# Crystals with the zinc-blende structure: computed mean nearest-neighbour distance, Poisson's ratio and minimum direct gap

For 7 crystals with the zinc-blende structure, the mean nearest-neighbour distance, Poisson's ratio and minimum direct gap were calculated with PW91 using VASP 6.6.1. The values are given below. No calculation is needed for the mean atomic mass, which is fixed by the formula of each crystal.

| crystal | mean atomic mass (u) | mean nearest-neighbour distance (Å) | Poisson's ratio | minimum direct gap (eV) |
|---|---|---|---|---|
| SiC | 20.0 | 1.897 | 0.1584 | 4.556 |
| AlN | 20.5 | 1.905 | 0.2416 | 4.041 |
| BAs | 42.9 | 2.087 | 0.1402 | 3.255 |
| CuCl | 49.5 | 2.347 | 0.4018 | 0.553 |
| AlAs | 51.0 | 2.481 | 0.2530 | 1.780 |
| CdS | 72.2 | 2.568 | 0.3566 | 1.021 |
| CuI | 95.2 | 2.632 | 0.3322 | 1.143 |

A higher Poisson's ratio mostly goes together with a smaller minimum direct gap in this table. Exceptions exist, such as SiC compared with BAs. The Poisson's ratio of SiC (0.1584) is higher than that of BAs (0.1402), but its minimum direct gap (4.556 eV) is larger than 3.255 eV. In terms of Poisson's ratio, CuCl comes out on top with 0.4018, and BAs at the bottom with 0.1402.